# Gap between filled and empty levels and defect formation energy of silicon vacancies in crystals that contain carbon

We calculate the gap between filled and empty levels and defect formation energy of 10 silicon vacancies in crystals that contain carbon with PBE in Quantum ESPRESSO and collect the values in the table below.

| crystal | crystal structure | defect | gap between filled and empty levels (eV) | defect formation energy (eV) |
|---|---|---|---|---|
| Si6GeC5 | P31m | Si vacancy (site 1 of 3), cell of 35 atoms | 0.00 | 2.92 |
| ZrSi5C6 | R3 | Si vacancy (site 3 of 3), cell of 23 atoms | 0.00 | 7.44 |
| Si3GePb3C5 | P3m1 | Si vacancy (site 3 of 3), cell of 35 atoms | 0.00 | 0.63 |
| SiSnC2 | P-4m2 | Si vacancy, cell of 31 atoms | 0.00 | 7.37 |
| Si5SnC6 | P3m1 | Si vacancy (site 2 of 5), cell of 35 atoms | 0.00 | 6.95 |
| HfSiC2 | R3m | Si vacancy, cell of 27 atoms | 0.00 | 6.39 |
| Si4PbC5 | R3m | Si vacancy (site 2 of 4), cell of 29 atoms | 0.00 | 0.90 |
| Si2CN4 | Aea2 | Si vacancy, cell of 27 atoms | 0.12 | 11.44 |
| Si4GeC5 | R3m | Si vacancy (site 3 of 4), cell of 39 atoms | 0.31 | 6.97 |
| SiC | P6_3mc | Si vacancy (site 2 of 2), cell of 31 atoms | 0.36 | 6.22 |

The defect formation energy peaks at 11.44 eV for the Si vacancy in Si2CN4 and bottoms out at 0.63 eV for the Si vacancy in Si3GePb3C5. Knowing the defect formation energy tells us little about the gap between filled and empty levels here. The 3 crystals that contain germanium have a mean defect formation energy of 3.51 eV, the others one of 6.67 eV. The Si vacancy in Si5SnC6 and the Si vacancy in Si4GeC5 have nearly the same defect formation energy (6.95 eV and 6.97 eV) but clearly different gaps between filled and empty levels (0.00 eV and 0.31 eV).